Crystals that contain silicon: volume per atom, minimum direct gap and density

The table below lists the volume per atom, minimum direct gap and density of 13 crystals that contain silicon, calculated with RPBE in VASP 6.6.1. From the formula alone follows the mean atomic mass, so this column is not a calculated result.

| crystal | structure | volume per atom (Å³) | minimum direct gap (eV) | density (g/cm³) | mean atomic mass (u) |
|---|---|---|---|---|---|
| SiO2 | rutile | 8.2 | 4.8 | 4.1 | 20.03 |
| SiC | R3m | 10.6 | 3.2 | 3.1 | 20.05 |
| ZrSi2N4 | I-42d | 10.9 | 3.1 | 4.4 | 29.06 |
| SiC3 | P-4m2 | 8.2 | 1.8 | 3.2 | 16.03 |
| Mg2Si | antifluorite | 22.0 | 1.8 | 1.9 | 25.56 |
| SnSiO4 | P-3m1 | 22.6 | 1.7 | 2.6 | 35.13 |
| MgSiN2 | P3m1 | 11.3 | 1.4 | 3.0 | 20.10 |
| VInSi2O8 | I-4m2 | 10.7 | 1.0 | 4.5 | 29.16 |
| TiSiC2 | P3m1 | 12.1 | 0.9 | 3.4 | 24.99 |
| YVSi2O8 | I-4m2 | 11.2 | 0.8 | 4.0 | 27.00 |
| RuSi | P2_13 | 13.4 | 0.3 | 8.0 | 64.58 |
| MgSiSbN | P3m1 | 20.7 | 0.2 | 3.8 | 47.04 |
| FeSi | P2_13 | 11.2 | 0.2 | 6.2 | 41.97 |

On the whole, the mean atomic mass runs against the minimum direct gap, with a larger minimum direct gap usually accompanied by a lower mean atomic mass. This does not hold for ZrSi2N4 and MgSiN2. The minimum direct gap of ZrSi2N4 is larger (3.1 eV against 1.4 eV), while its mean atomic mass is higher (29.06 u against 20.10 u).